## Defect formation energy and maximum gap near the Fermi level computed for a set of aluminium vacancies

Each of the 17 aluminium vacancies in the table was calculated with PBEsol in VASP, and the table gives the resulting defect formation energy and maximum gap near the Fermi level.

```
crystal     crystal structure                                                               defect  defect formation energy (eV)  max. gap near the Fermi level (eV)
AlSb              zinc blende                                         Al vacancy, cell of 53 atoms                         2.163                                 1.0
Al2PN                     R3m                           Al vacancy (3-fold site), cell of 27 atoms                         2.927                                 0.3
AlP                      Pa-3                                         Al vacancy, cell of 31 atoms                         3.547                                 0.3
Ga3AlAs4                  R3m                                         Al vacancy, cell of 31 atoms                         3.627                                 0.4
AlInP2                    R3m                                         Al vacancy, cell of 27 atoms                         3.682                                 0.8
AlAs                    I-4m2  Al vacancy, −1% biaxial strain in the (001) plane, cell of 31 atoms                         4.056                                 1.0
AlBN2                      Pm                                         Al vacancy, cell of 31 atoms                         5.518                                 1.1
ScAlN2                 P4/mmm                                         Al vacancy, cell of 63 atoms                         5.585                                 0.6
Ti2AlCuO6                  R3                                         Al vacancy, cell of 39 atoms                         6.470                                 1.5
Sc2AlIn2N5                R3m                                         Al vacancy, cell of 39 atoms                         7.356                                 1.0
Y2AlN3                     R3                           Al vacancy (site 2 of 2), cell of 23 atoms                         7.610                                 2.7
ScAl3In2N6               P31m                                         Al vacancy, cell of 35 atoms                         8.972                                 1.3
AlCuO2               P6_3/mmc                                         Al vacancy, cell of 31 atoms                         9.690                                 1.7
LiAlO2                   R-3m                                         Al vacancy, cell of 27 atoms                        11.810                                 6.2
Y2ScAlO6                  R-3                                         Al vacancy, cell of 39 atoms                        12.205                                 4.0
Al2GaInO6                  Cm                           Al vacancy (4-fold site), cell of 29 atoms                        12.236                                 2.1
AlGa2InO6                  R3                                         Al vacancy, cell of 39 atoms                        12.667                                 2.5
```

The highest defect formation energy in the table belongs to the Al vacancy in AlGa2InO6 (12.667 eV), the lowest to the Al vacancy in AlSb (2.163 eV). In most pairs of crystals, the one with the larger maximum gap near the Fermi level also has the higher defect formation energy. A departure from this pattern is seen for the Al vacancy in AlSb and the Al vacancy in Ga3AlAs4. Their maximum gaps near the Fermi level are 1.0 eV and 0.4 eV, so the Al vacancy in AlSb has the larger maximum gap near the Fermi level, but the defect formation energies are 2.163 eV and 3.627 eV, so the defect formation energy of the Al vacancy in AlSb is lower.